For 10 point defects in crystals that contain yttrium I have put together the maximum atomic spin moment and gap between filled and empty levels below. None of these numbers are measured. They come from r2SCAN+D3(BJ)-ATM calculations run in the unnamed code. Before these calculations, the structures were relaxed with r2SCAN, which is a different method from the one used for the values here.

```
crystal    crystal structure                                   defect  max. spin moment of an atom (μB)  gap between filled and empty levels (eV)
YScSi2O7                  C2               Bi-doped, cell of 33 atoms                             0.348                                       1.0
Y3TaO7                  Cmcm               Hf-doped, cell of 44 atoms                             0.364                                       0.8
LuYTa2O8                  C2  far pair of N dopants, cell of 24 atoms                             0.587                                       0.6
Y2Ti2O7                Fd-3m        Li interstitial, cell of 45 atoms                             0.182                                       0.4
YScTa2O8                  P2                                  6.25% F                             0.269                                       0.3
YSc5In2N8                R3m               Si-doped, cell of 48 atoms                             0.180                                       0.3
YSc2In2N5               Imm2                C-doped, cell of 30 atoms                             0.479                                       0.1
Y2Zr2O7                Fd-3m             Zr vacancy, cell of 43 atoms                             0.664                                       0.1
YAlO3                    R32               Mg-doped, cell of 40 atoms                             0.097                                       0.0
YTaO4                   P2/c               Sn-doped, cell of 24 atoms                             0.284                                       0.0
```

The Zr vacancy in Y2Zr2O7 has the largest maximum atomic spin moment in the table, at 0.664 μB. The smallest maximum atomic spin moment belongs to Mg-doped YAlO3, at 0.097 μB. If you sort the crystals by gap between filled and empty levels, the maximum atomic spin moment jumps around without any clear trend.